# Calculated net spin moment per atom and density of states near the Fermi level for crystals that contain manganese

For 17 crystals that contain manganese, net spin moment per atom and density of states near the Fermi level were calculated with LAK using VASP 6.6.1. The results are listed below. The calculations used structures previously relaxed with PBE.

```
crystal             net moment per atom (μB)  DOS within 0.2 eV of the Fermi level (states/eV per atom)
MnFe4 (I4/mmm)                           2.8                                                       0.63
MgMn5Ir2 (Amm2)                          2.5                                                       0.69
Mn2Sb (P-62m)                            2.3                                                       0.43
Mn6PtRuN2 (P4/mmm)                       2.0                                                       0.70
Mn2P (P-62m)                             1.7                                                       0.67
Mn2NiAuAs2 (R3m)                         1.5                                                       0.22
MnFePt6 (P4/mmm)                         1.3                                                       0.42
Mn2AlAs (P2_1)                           1.3                                                       0.51
MnRh2Ge (Heusler)                        1.3                                                       0.26
Li2MnSn (Heusler)                        1.2                                                       0.32
MnCdNiAg (P4mm)                          1.2                                                       0.52
Mn2AsP (Pmc2_1)                          1.2                                                       0.57
MnSi (P2_13)                             1.0                                                       0.26
KMnP (P4/nmm)                            1.0                                                       0.58
MnWO4 (Cmmm)                             0.7                                                       0.23
MnCoO2 (R-3m)                            0.5                                                       1.04
Ta2MnFe (P4/mmm)                         0.2                                                       0.52
```

The highest density of states near the Fermi level in the table belongs to MnCoO2 at 1.04 states/eV per atom, the lowest to Mn2NiAuAs2 at 0.22 states/eV per atom. Knowing net spin moment per atom gives no clear indication of density of states near the Fermi level for these crystals.